For 13 crystals of two elements, the Poisson's ratio and linear thermal expansion coefficient at 300 K were computed at the PBEsol level with VASP 6.6.1. The results are collected in the table.

```
crystal    structure  Poisson's ratio  linear thermal expansion at 300 K (×10⁻⁶/K)
SiSn            R-3m             0.33                                            0
Si7Ge           Amm2             0.23                                            3
MoB         I4_1/amd             0.23                                            5
TiC        rock salt             0.21                                            5
TiBe       CsCl type             0.25                                            7
PtSi            Pnma             0.33                                            9
LaY3      Cu3Au type             0.28                                            9
TiCu          P4/nmm             0.30                                           10
TiAl2           Cmmm             0.20                                           10
Ni3Si     Cu3Au type             0.29                                           11
LiI      zinc blende             0.37                                           20
SiO2        P4_32_12            −0.23                                           28
RbI        CsCl type             0.26                                           54
```

The Poisson's ratio ranges from -0.23 for SiO2 to 0.37 for LiI. No systematic connection is found between the linear thermal expansion coefficient at 300 K and the Poisson's ratio of the crystals listed.